## Bulk modulus and elastic constant C13 of crystals that contain platinum

Calculated values of bulk modulus and elastic constant C13 are given for 10 crystals that contain platinum. The calculations used MACE-MPA-0 in MACE 0.3.16.

| crystal | bulk modulus (GPa) | C13 (GPa) |
|---|---|---|
| Cu9Pt2Rh (P4/mmm) | 149.4 | 132 |
| Th2Au3Pt (P-6m2) | 111.2 | 80 |
| FeNi6Pt (P4/mmm) | 211.9 | 171 |
| CoNiPt2Si2 (R3m) | 180.1 | 154 |
| Pd2Pt3 (R-3m) | 213.1 | 153 |
| Al3CuPtIr (P4mm) | 185.1 | 178 |
| PtPb (NiAs type) | 81.0 | 57 |
| FeAuPt2 (P4/mmm) | 202.3 | 169 |
| MnFe2Pt9 (P4/mmm) | 240.4 | 194 |
| Al4NiCu2Pt (P4/mmm) | 152.1 | 148 |

- Values of bulk modulus range from 81.0 GPa for PtPb to 240.4 GPa for MnFe2Pt9.
- Where the elastic constant C13 is higher, the bulk modulus is mostly higher too.
- For Al3CuPtIr and Pd2Pt3 the order is different: Al3CuPtIr has the higher elastic constant C13 (178 GPa versus 153 GPa), while its bulk modulus (185.1 GPa) is lower than that of Pd2Pt3 (213.1 GPa).
- Crystals that contain iron (3 in the table) average 218.2 GPa in bulk modulus, and the rest 153.1 GPa.